Mean nearest-neighbour distance and work function across films with (110) faces

This data set contains 12 films with (110) faces. For each, VASP 6.6.1 with LDA provides the calculated mean nearest-neighbour distance and work function.

```
crystal,crystal structure,film,mean nearest-neighbour distance (Å),work function (eV)
Hf7Nb2C9(110),–,"14 Å, Nb at the surface",2.2287,4.56
Mo(110),bcc,13.2 Å,2.6447,4.85
Al4Cu2AgAu(110),–,"8 Å, Au at the surface",2.5777,4.79
LuPtBi(110),half-Heusler,4.6 Å,2.6690,3.88
TiTaSi4(110),F222,6.2 Å,2.4273,4.47
Si2Sn(110),I4_1/amd,3.5 Å,2.4187,4.63
Al2CoCu(110),P4/mmm,6.0 Å,2.4248,4.94
WSi2(110),I4/mmm,6.8 Å,2.5200,4.59
AlRu(110),–,"12 Å, Al at the surface",2.5514,4.98
TaMo4(110),I4/m,5.0 Å,2.5286,4.16
In2CoNi(110),P4/mmm,8.6 Å,2.5895,4.84
PtSn4(110),Ccce,8.3 Å,2.6731,4.42
```

At 4.98 eV, the work function of AlRu(110) is the largest in the table. LuPtBi(110) sits at the other end with 3.88 eV. The work function varies without any clear dependence on the mean nearest-neighbour distance. The mean work function is 4.90 eV among the 3 crystals that contain aluminium and 4.49 eV among the others.